In this example, 8 crystals of space group Amm2 that contain tin are compared. Their lattice parameter b, volume per atom and density were calculated with CHGNet 0.3.0, using the chgnet package.

```
crystal      b (Å)  volume per atom (Å³)  density (g/cm³)
Ni2CuSn       5.30                 13.29             9.36
NiCu3Ag2Sn2   5.56                 16.07             9.07
SnPbO3        5.88                 14.35             8.65
Mn3Co3Sn2     5.51                 13.92             8.63
Sr2ZrSnO6     5.90                 14.41             5.54
Si3Ge4Sn      8.22                 23.84             4.30
Mg6CuSn       6.21                 21.30             3.20
Si7Sn         7.96                 22.22             2.95
```

When the crystals are compared in pairs, the one with the larger lattice parameter b usually also has the larger volume per atom. The trend does not hold everywhere. Compared with NiCu3Ag2Sn2, SnPbO3 has a larger lattice parameter b (5.88 Å against 5.56 Å), but its volume per atom is smaller (14.35 Å³ against 16.07 Å³). Of all crystals in the table, Si3Ge4Sn has the largest lattice parameter b, 8.22 Å, while Ni2CuSn has the smallest lattice parameter b, 5.30 Å.